Crystals that contain tin, calculated minimum direct gaps

Calculations with HSE06@PBE in GPAW were carried out for 7 crystals that contain tin. The table lists the resulting minimum direct gaps. Structural relaxation had been done separately, with PBEsol. Unlike the other columns, the mean atomic mass came directly from the composition.

```
crystal	structure	minimum direct gap (eV)	mean atomic mass (u)
SiGe2SnO8	P1	5.233	35
Ca2ZrSnO6	Pmm2	4.767	39
HfSnO4	P2_1/c	4.353	60
Hf2GeSnO8	Cmmm	3.799	56
KLiSnN2	P-4m2	1.713	39
Zr2AuRhSn2	R3m	1.628	120
SnSeS	Imma	0.973	77
```

A higher mean atomic mass mostly went together with a smaller minimum direct gap. HfSnO4 and KLiSnN2 went against this trend. HfSnO4 had the higher mean atomic mass of the two (60 u against 39 u), yet its minimum direct gap was larger: 4.353 eV against 1.713 eV. SiGe2SnO8 came out with the largest minimum direct gap, 5.233 eV. At the other end, SnSeS gave 0.973 eV. Averaged over the 4 crystals that contain oxygen, the minimum direct gap was 4.538 eV. For the rest it was 1.438 eV.